## Table of electron affinity and minimum direct gap: sheets that contain iodine

The table lists electron affinity and minimum direct gap for 13 sheets that contain iodine, calculated with PBE+D3(BJ) in GPAW 26.7.0.

<table>
<tr><th>crystal</th><th>form</th><th>electron affinity (eV)</th><th>minimum direct gap (eV)</th></tr>
<tr><td>MgI2</td><td>parallel, I over I</td><td>2.568</td><td>4.2</td></tr>
<tr><td>YIO</td><td>3 layers</td><td>2.783</td><td>3.7</td></tr>
<tr><td>SrPbI2Br2</td><td>single layer</td><td>3.792</td><td>3.1</td></tr>
<tr><td>YBiI6</td><td>single layer</td><td>3.399</td><td>3.1</td></tr>
<tr><td>CaPb3I8</td><td>2 layers</td><td>3.595</td><td>2.9</td></tr>
<tr><td>MgCdI4</td><td>2 layers</td><td>3.944</td><td>2.5</td></tr>
<tr><td>PbI2</td><td>4 layers</td><td>3.860</td><td>2.3</td></tr>
<tr><td>BiSbS2I2</td><td>single layer</td><td>4.188</td><td>1.8</td></tr>
<tr><td>Ga2Te2ICl</td><td>2 layers</td><td>4.062</td><td>1.7</td></tr>
<tr><td>CuAgI2</td><td>2 layers</td><td>3.544</td><td>1.4</td></tr>
<tr><td>LiAuI4</td><td>single layer</td><td>5.223</td><td>0.9</td></tr>
<tr><td>AlCuI4</td><td>3 layers</td><td>4.257</td><td>0.7</td></tr>
<tr><td>CdGeI6</td><td>single layer</td><td>5.710</td><td>0.4</td></tr>
</table>

The electron affinity is largest for CdGeI6, at 5.710 eV, and smallest for MgI2, at 2.568 eV. The minimum direct gap is mostly smaller where the electron affinity is larger. Against this tendency, the electron affinity of MgCdI4 exceeds that of CuAgI2 (3.944 eV against 3.544 eV), while its minimum direct gap is larger: 2.5 eV against 1.4 eV.